Calculated mean nearest-neighbour distance and lattice parameter b (method LDA, code Quantum ESPRESSO) are tabulated for 10 crystals of space group Pm that contain nitrogen.

```
crystal,mean nearest-neighbour distance (Å),b (Å)
Si2GeN4,1.7378,2.947
V2W3C2N3,2.1070,2.737
Ge2SiN4,1.7728,3.005
Ta2W3C2N3,2.1769,2.819
HfSi2N4,1.7661,3.039
Zr3Hf3C2N2,2.2313,3.234
GaAl3N4,1.8839,3.107
Hf5GeN8,1.9844,3.457
CrWMo6N8,2.1018,2.794
Nb2W3C2N3,2.1723,2.815
```

In this set, knowing the mean nearest-neighbour distance gives no useful indication of the lattice parameter b. The largest lattice parameter b belongs to Hf5GeN8 and the smallest lattice parameter b to V2W3C2N3.